### Lattice parameters a in a set of crystals with the Heusler structure

The table below lists the lattice parameters a of 6 crystals with the Heusler structure, as calculated with optB86b-vdW in VASP. The mean atomic mass is included for reference. It is derived from the formula, not from the calculations.

| crystal | a (Å) | mean atomic mass (u) |
|---|---|---|
| NbAlFe2 | 5.89 | 57.9 |
| Al2RhOs | 6.00 | 86.8 |
| Ca2AuSb | 7.44 | 99.7 |
| LiCd2Pt | 6.51 | 106.7 |
| Sr2AuSb | 7.82 | 123.5 |
| Ba2AuSb | 8.17 | 148.3 |

A tendency can be seen in the table: a higher mean atomic mass mostly comes with a larger lattice parameter a. Compare LiCd2Pt with Ca2AuSb. The mean atomic mass is higher for LiCd2Pt (106.7 u, against 99.7 u), while the lattice parameter a of LiCd2Pt is smaller (6.51 Å, against 7.44 Å). The largest lattice parameter a is found for Ba2AuSb and the smallest for NbAlFe2.